The formation energy, density and mean nearest-neighbour distance of crystals that contain tellurium

Collected here are the formation energy, density and mean nearest-neighbour distance of 9 crystals that contain tellurium, as obtained from rev-vdW-DF2 calculations in VASP 6.6.1. The mean atomic mass in the table is not a result of the calculations but follows from the formula.

| crystal | mean atomic mass (u) | formation energy (eV/atom) | density (g/cm³) | mean nearest-neighbour distance (Å) |
|---|---|---|---|---|
| Mg2In2Te2O3 (P-3m1) | 64.61 | −1.40 | 5.8 | 2.31 |
| Hf2TaTe3S3 (Cm) | 112.99 | −1.06 | 7.6 | 2.62 |
| ZrMoTe2SeS (P3m1) | 92.23 | −0.72 | 6.4 | 2.65 |
| TiMo4Te6Se4 (P3m1) | 100.88 | −0.33 | 7.1 | 2.66 |
| ReSnTe2S2 (P-6m2) | 104.04 | −0.06 | 7.3 | 2.68 |
| Mg2Ge2Te3Se3 (Cm) | 81.36 | −0.40 | 5.0 | 2.69 |
| VTe2 (P6_3/mmc) | 102.05 | −0.30 | 6.7 | 2.70 |
| Sn5Te4Se6 (P3m1) | 105.19 | −0.22 | 6.2 | 2.84 |
| Cd3HgTe4 (R3m) | 131.03 | −0.30 | 6.1 | 2.85 |

On the whole, a higher formation energy goes with a larger mean nearest-neighbour distance in this table. Compared with Cd3HgTe4, ReSnTe2S2 has the higher formation energy (−0.06 eV/atom against −0.30 eV/atom). Even so, its mean nearest-neighbour distance is smaller: 2.68 Å against 2.85 Å. ReSnTe2S2 has the highest formation energy in the table, −0.06 eV/atom, and Mg2In2Te2O3 the lowest formation energy, −1.40 eV/atom.